Crystals with the zinc-blende structure and their calculated minimum direct gaps

The table below lists the minimum direct gaps of 8 crystals with the zinc-blende structure, calculated with r2SCAN in Quantum ESPRESSO. Before these calculations, the structures were relaxed with a different method, PBE. The mean atomic mass follows from the formula alone and was not calculated.

```
crystal	minimum direct gap (eV)	mean atomic mass (u)
HfC	0.533	95.25
SiC	5.055	20.05
CuCl	0.984	49.50
KCl	5.284	37.27
CdS	1.341	72.23
ZnO	1.086	40.69
ScN	2.863	29.48
RuSi	0.385	64.58
```

RuSi shows the smallest minimum direct gap (0.385 eV), and KCl the largest (5.284 eV). As a rule, though not without exceptions, a larger minimum direct gap goes together with a lower mean atomic mass in this table. Compare CdS with CuCl. The minimum direct gap is 1.341 eV for CdS and 0.984 eV for CuCl, so it is larger for CdS, yet the mean atomic mass of CdS, 72.23 u, is higher than the 49.50 u of CuCl.